## Maximum gap near the Fermi level and maximum shift of a host atom across lead vacancies

Each row is one of 6 lead vacancies, with its calculated maximum gap near the Fermi level and maximum shift of a host atom. The method was PBE, and the program was Quantum ESPRESSO.

| crystal | crystal structure | defect | max. gap near the Fermi level (eV) | max. shift of a host atom (Å) |
|---|---|---|---|---|
| PbTiO3 | P4mm | Pb vacancy, +0.5% biaxial strain in the (001) plane, cell of 29 atoms | 2.12 | 0.237 |
| ZrTiPb2O6 | P4mm | Pb vacancy (site 2 of 2), cell of 29 atoms | 1.73 | 0.469 |
| PbTe | rock salt | Pb vacancy, cell of 31 atoms | 0.75 | 0.041 |
| PbS | rock salt | Pb vacancy, cell of 31 atoms | 0.47 | 0.077 |
| PbGeO3 | R3c | Pb vacancy, cell of 29 atoms | 0.43 | 0.739 |
| PbSe | rock salt | Pb vacancy, cell of 31 atoms | 0.40 | 0.086 |

The maximum shift of a host atom does not follow the maximum gap near the Fermi level in any clear way.